In a series of VASP 6.6.1 calculations with optB86b-vdW, the minimum direct gaps were determined for 16 crystals that contain oxygen, and the table summarizes the outcome. All calculations start from crystal structures that had been relaxed beforehand with r2SCAN. No calculation was needed for the mean atomic mass, which is obtained directly from the chemical formula.

```
crystal,structure,mean atomic mass (u),minimum direct gap (eV)
LiBiO3,R-3c,53,0.9
Hf3PbO8,Immm,73,1.4
BaCu2O2,I4_1/amd,59,1.4
NaInO2,I-42d,42,1.5
Zn2AlInO5,P6_3/mmc,39,1.7
La2ZrPbO6,R32,67,1.8
Sr2LiReO6,Fm-3m,46,1.9
HfSnO4,I4_1/amd,60,2.6
Ge2N2O,Cmc2_1,38,3.0
LiSbO3,R-3,35,3.3
CaMoO4,I4_1/a,33,3.4
Mg2Nb2O7,C2/m,31,3.6
SrWO4,I4_1/a,56,4.4
ScOF,P2_1/c,27,4.6
YHO2,Pmn2_1,30,5.0
KClO3,P2_1/m,25,5.6
```

The minimum direct gap and the mean atomic mass broadly move in opposite directions, so that crystals whose minimum direct gap is larger usually have a lower mean atomic mass. Not all crystals follow the trend, as La2ZrPbO6 and LiBiO3 show. The minimum direct gap is larger for La2ZrPbO6 (1.8 eV versus 0.9 eV), but the mean atomic mass of La2ZrPbO6, 67 u, is higher than that of LiBiO3, 53 u.

In the results for HfSnO4 and NaInO2, the expected ordering is broken once more, as the mean atomic mass of HfSnO4, 60 u, is higher than the 42 u of NaInO2, even though HfSnO4 has the larger minimum direct gap, with 2.6 eV compared with 1.5 eV. The minimum direct gap spans a range from 0.9 eV for LiBiO3 up to 5.6 eV for KClO3.